Work function and surface energy in films with (11-20) faces that contain lead, calculated values

This entry gives work function and surface energy for 9 films with (11-20) faces that contain lead. The values come from PBEsol calculations in VASP 6.6.1.

| crystal | crystal structure | film | work function (eV) | surface energy (J/m²) |
|---|---|---|---|---|
| CdPb(11-20) | WC type | 8.5 Å | 3.742 | 0.429 |
| MgAu2Sn2Pb(11-20) | R3m | 4.6 Å | 4.039 | 0.661 |
| Sn2PbS3(11-20) | P-3m1 | 6.1 Å | 4.039 | 0.565 |
| Pb3SeS2(11-20) | P-3m1 | 6.3 Å | 4.233 | 0.618 |
| Pb5TeSe2S2(11-20) | R-3m | 6.5 Å | 4.306 | 0.569 |
| Pb2TeS(11-20) | R-3m | 6.5 Å | 4.417 | 0.548 |
| GePbC(11-20) | P-3m1 | 3.9 Å | 4.454 | 0.804 |
| SiPbC2(11-20) | R3m | 5.1 Å | 4.765 | 1.113 |
| Si2PbC3(11-20) | P3m1 | 4.9 Å | 4.830 | 1.687 |

- Surface energy and work function tend to rise together. Where the surface energy is higher, the work function is mostly larger.
- MgAu2Sn2Pb(11-20) goes against this: its surface energy is higher than that of Pb2TeS(11-20) (0.661 J/m² against 0.548 J/m²), yet its work function is smaller (4.039 eV against 4.417 eV).
- For work function, the top value is 4.830 eV, for Si2PbC3(11-20). The bottom value is 3.742 eV, for CdPb(11-20).
- The mean work function is 4.683 eV over the 3 crystals that contain carbon. Over the others it is 4.129 eV.